None of the numbers below were measured. The density, mean nearest-neighbour distance and formation energy of these 16 crystals that contain phosphorus were calculated with PBEsol in VASP 6.6.1.

| crystal | structure | density (g/cm³) | mean nearest-neighbour distance (Å) | formation energy (eV/atom) |
|---|---|---|---|---|
| BaHg2P2 | P-3m1 | 8.020 | 2.734 | -0.443 |
| InAg5PO6 | P312 | 7.976 | 1.985 | -0.844 |
| Ti2Ru2AsP | P-6 | 7.922 | 2.445 | -0.894 |
| Nb2PN | P6_3/mmc | 7.329 | 2.278 | -1.057 |
| LiCo6P4 | P-6m2 | 6.755 | 2.235 | -0.751 |
| V4AsPC2 | P-6m2 | 6.199 | 2.151 | -0.715 |
| Sr2ZrHfP4 | Imma | 5.410 | 2.707 | -1.103 |
| Ga5InAs5P | P3m1 | 5.193 | 2.455 | -0.282 |
| B2SbP | P3m1 | 4.944 | 2.035 | 0.140 |
| Al2In2As3P | Pmm2 | 4.533 | 2.469 | -0.321 |
| Al2Ga4As3P3 | P1 | 4.196 | 2.383 | -0.395 |
| Al4GaSb3P2 | R3m | 3.953 | 2.497 | -0.220 |
| MgSnAsP | R3m | 3.943 | 2.542 | -0.174 |
| Al2Ga2AsP3 | Fmm2 | 3.589 | 2.373 | -0.454 |
| MgSiP2 | R-3m | 2.897 | 2.480 | -0.270 |
| P2S5 | Fdd2 | 2.152 | 1.998 | -0.075 |

A higher density mostly comes with a lower formation energy. Not every crystal fits. BaHg2P2 has a density of 8.020 g/cm³ and Sr2ZrHfP4 one of 5.410 g/cm³, so the density of BaHg2P2 is higher. Yet the formation energy of BaHg2P2 is higher: -0.443 eV/atom against -1.103 eV/atom. B2SbP has the highest formation energy in the table, at 0.140 eV/atom, and Sr2ZrHfP4 the lowest, at -1.103 eV/atom.